## Crystals of space group R3c: formation energy, elastic constant C44 and elastic constant C12

The table below lists formation energy, elastic constant C44 and elastic constant C12 for 9 crystals of space group R3c. All values were calculated with PET-OMAD-S in UPET 0.3.1.

```
crystal  formation energy (eV/atom)  C44 (GPa)  C12 (GPa)
K3SbS3                      −0.9775      10.98      15.84
Na3SbS3                     −0.8787      17.30      20.64
LiSbS3                      −0.3949      27.38      24.79
In3SbS3                     −0.3670      16.72      24.98
AlGaSe3                     −0.5965      21.32      59.15
InBiS3                      −0.4606      18.30      59.90
AlGaS3                      −0.8294      32.66      73.11
Zr3CN                       −1.2037      91.26      92.73
Zr3PC                       −0.8977      90.40     123.63
```

Zr3CN has the highest elastic constant C44 in the table, at 91.26 GPa. K3SbS3 has the lowest, at 10.98 GPa. Crystals with a higher elastic constant C12 mostly have a higher elastic constant C44 as well. It is a tendency, not a strict rule.

Compare InBiS3 with LiSbS3. InBiS3 has the higher elastic constant C12 of the two, 59.90 GPa against 24.79 GPa. Its elastic constant C44 is still lower, 18.30 GPa against 27.38 GPa. Split the table by whether the crystals contain sulfur. The 6 that do average 20.56 GPa in elastic constant C44, the others 67.66 GPa.